The table below covers 9 crystals of space group Fddd. The minimum optical phonon frequency and lattice parameter a in it were calculated with PET-MAD-S 1.6, using UPET 0.3.1. The mean atomic mass is set by the formula alone, and the calculations don't enter into it.

| crystal | min. optical phonon at Γ (cm⁻¹) | mean atomic mass (u) | a (Å) |
|---|---|---|---|
| Rb2Pd3Te4 | 16.1 | 111.18 | 6.784 |
| K2AgSbS4 | -28.2 | 54.51 | 6.414 |
| ZrSi2 | 156.4 | 49.13 | 5.115 |
| HfSi2 | 127.7 | 78.22 | 5.036 |
| NbSi2 | 186.8 | 49.69 | 4.791 |
| TaSi2 | 114.2 | 79.04 | 4.765 |
| TiSi2 | 201.5 | 34.68 | 4.763 |
| Al2Ru | 126.7 | 51.68 | 4.720 |
| VSi2 | 197.4 | 35.70 | 4.516 |

There's a tendency here in the other direction. Where the minimum optical phonon frequency is higher, the mean atomic mass is usually lower. If you compare TaSi2 with K2AgSbS4, it goes against the trend. TaSi2 has the higher minimum optical phonon frequency (114.2 cm⁻¹ against -28.2 cm⁻¹), and still its mean atomic mass (79.04 u) is higher than that of K2AgSbS4 (54.51 u). The minimum optical phonon frequency spans from -28.2 cm⁻¹ for K2AgSbS4 up to 201.5 cm⁻¹ for TiSi2. If you see a minus sign in front of a phonon frequency here, read it as an imaginary frequency. That is the sign that this form of the structure is not stable.